Computed values of density, formation energy and volume per atom across crystals of space group R-3m

For 9 crystals of space group R-3m, the density, formation energy and volume per atom were calculated with SevenNet-l3i5 using SevenNet. The results are collected in the following table. Unlike the other columns, the mean atomic mass is derived from the formula alone and was not calculated.

\begin{tabular}{lrrrr}
\hline
crystal & mean atomic mass (u) & density (g/cm³) & formation energy (eV/atom) & volume per atom (Å³) \\
\hline
Li2HCl & 12.6 & 1.574 & -1.0273 & 13.276 \\
KInO2 & 46.5 & 4.413 & -1.3088 & 17.491 \\
Al3Ni2 & 39.7 & 4.837 & -0.1523 & 13.618 \\
Mg4Zn3O7 & 29.0 & 4.865 & -2.0991 & 9.883 \\
Zr2CO & 52.6 & 6.771 & -1.7662 & 12.903 \\
MnCoNi6 & 58.3 & 8.813 & 0.0717 & 10.976 \\
Zr3HfNi7Ge6 & 76.4 & 8.867 & -0.6843 & 14.307 \\
Rh3Pb2S2 & 112.5 & 9.494 & -0.3836 & 19.671 \\
Hf4VC5 & 82.5 & 11.567 & -0.8536 & 11.843 \\
\hline
\end{tabular}

At the two ends of the range in density are Li2HCl, with 1.574 g/cm³, and Hf4VC5, with 11.567 g/cm³. There is a general tendency for the density to be higher in crystals with a higher mean atomic mass. The tendency does not hold for KInO2 and Mg4Zn3O7: with 46.5 u the mean atomic mass of KInO2 is higher than the 29.0 u of Mg4Zn3O7, while the density of KInO2, 4.413 g/cm³, is lower than that of Mg4Zn3O7, 4.865 g/cm³. The atoms of KInO2 occupy more room than those of Mg4Zn3O7 (17.491 Å³ against 9.883 Å³ per atom). This accounts for the lower density of KInO2, even though its atoms are heavier.